Minimum direct gap, density and mean nearest-neighbour distance of crystals that contain niobium

For 12 crystals that contain niobium, minimum direct gap, density and mean nearest-neighbour distance were computed at the LAK level with VASP 6.6.1, as listed below. Mean atomic mass needs no calculation. The formula fixes it.

```json
[
  {"crystal": "NaNbSe2", "structure": "P6_3/mmc", "minimum direct gap (eV)": 1.232, "density (g/cm³)": 5.391, "mean nearest-neighbour distance (Å)": 2.7361, "mean atomic mass (u)": 68.5},
  {"crystal": "NaNbS2", "structure": "P6_3/mmc", "minimum direct gap (eV)": 1.474, "density (g/cm³)": 4.078, "mean nearest-neighbour distance (Å)": 2.6090, "mean atomic mass (u)": 45.0},
  {"crystal": "TaNb3N4", "structure": "Pmm2", "minimum direct gap (eV)": 0.933, "density (g/cm³)": 9.603, "mean nearest-neighbour distance (Å)": 2.2385, "mean atomic mass (u)": 64.5},
  {"crystal": "Ba2ScNbO6", "structure": "Fm-3m", "minimum direct gap (eV)": 3.210, "density (g/cm³)": 5.815, "mean nearest-neighbour distance (Å)": 2.2281, "mean atomic mass (u)": 50.9},
  {"crystal": "KSrZrNbO6", "structure": "F-43m", "minimum direct gap (eV)": 2.916, "density (g/cm³)": 4.899, "mean nearest-neighbour distance (Å)": 2.1895, "mean atomic mass (u)": 40.7},
  {"crystal": "LaNbO4", "structure": "P-4m2", "minimum direct gap (eV)": 2.395, "density (g/cm³)": 6.215, "mean nearest-neighbour distance (Å)": 2.1813, "mean atomic mass (u)": 49.3},
  {"crystal": "Sr2NbAlO6", "structure": "P4/mmm", "minimum direct gap (eV)": 1.443, "density (g/cm³)": 5.220, "mean nearest-neighbour distance (Å)": 2.1000, "mean atomic mass (u)": 39.1},
  {"crystal": "YNbO4", "structure": "Cmmm", "minimum direct gap (eV)": 2.862, "density (g/cm³)": 5.023, "mean nearest-neighbour distance (Å)": 2.0363, "mean atomic mass (u)": 41.0},
  {"crystal": "LiNbO3", "structure": "R3c", "minimum direct gap (eV)": 4.050, "density (g/cm³)": 4.457, "mean nearest-neighbour distance (Å)": 1.9345, "mean atomic mass (u)": 29.6},
  {"crystal": "NbAlO4", "structure": "I-4m2", "minimum direct gap (eV)": 2.163, "density (g/cm³)": 4.301, "mean nearest-neighbour distance (Å)": 1.9330, "mean atomic mass (u)": 30.6},
  {"crystal": "Nb2O5", "structure": "Pmmn", "minimum direct gap (eV)": 3.243, "density (g/cm³)": 4.285, "mean nearest-neighbour distance (Å)": 1.8828, "mean atomic mass (u)": 38.0},
  {"crystal": "NbAlO4", "structure": "C2/m", "minimum direct gap (eV)": 4.330, "density (g/cm³)": 4.274, "mean nearest-neighbour distance (Å)": 1.8621, "mean atomic mass (u)": 30.6}
]
```

The mean nearest-neighbour distance and the minimum direct gap tend to move in opposite directions across the table. Ba2ScNbO6 and NbAlO4 (I-4m2) go against this: Ba2ScNbO6 has the larger mean nearest-neighbour distance (2.2281 Å against 1.9330 Å), yet its minimum direct gap is larger, 3.210 eV against 2.163 eV.